Computed values of density of states near the Fermi level and Fermi velocity for crystals of space group R-3m

The following table gives 13 crystals of space group R-3m together with their density of states near the Fermi level and Fermi velocity, as obtained from LDA calculations run in SIESTA 5.4.2. Before these calculations, the structures had been relaxed with another method, PBEsol. The mean atomic mass, by contrast, is not a result of the calculations. It can be found from the formula.

| crystal | mean atomic mass (u) | DOS within 0.2 eV of the Fermi level (states/eV per atom) | mean Fermi velocity (×10⁵ m/s) |
|---|---|---|---|
| CoPd | 82.7 | 1.12 | 3.5 |
| CoNi | 58.8 | 1.09 | 3.4 |
| CoPt | 127.0 | 1.08 | 3.9 |
| VMoN2 | 43.7 | 0.80 | 4.2 |
| Co2PF | 42.0 | 0.71 | 2.6 |
| Al3Co | 35.0 | 0.55 | 4.8 |
| TiMoN2 | 43.0 | 0.54 | 5.5 |
| Hf2HC | 92.5 | 0.48 | 4.4 |
| In2TeS | 97.3 | 0.48 | 7.5 |
| TaVC2 | 64.0 | 0.40 | 5.0 |
| Ti2CN | 30.4 | 0.32 | 6.1 |
| ZrNbC2 | 52.0 | 0.31 | 6.3 |
| ZrTiC2 | 40.8 | 0.15 | 5.4 |

Of all the crystals in the table, CoPd has the highest density of states near the Fermi level, at 1.12 states/eV per atom, and ZrTiC2 the lowest density of states near the Fermi level, at 0.15 states/eV per atom. The density of states near the Fermi level runs against the Fermi velocity here. In most pairs of crystals, the one with the higher Fermi velocity has the lower density of states near the Fermi level. Not every pair follows this pattern. Compare In2TeS and ZrTiC2: In2TeS has the higher Fermi velocity, 7.5 ×10⁵ m/s to 5.4 ×10⁵ m/s, and still its density of states near the Fermi level, 0.48 states/eV per atom, is higher than the 0.15 states/eV per atom of ZrTiC2.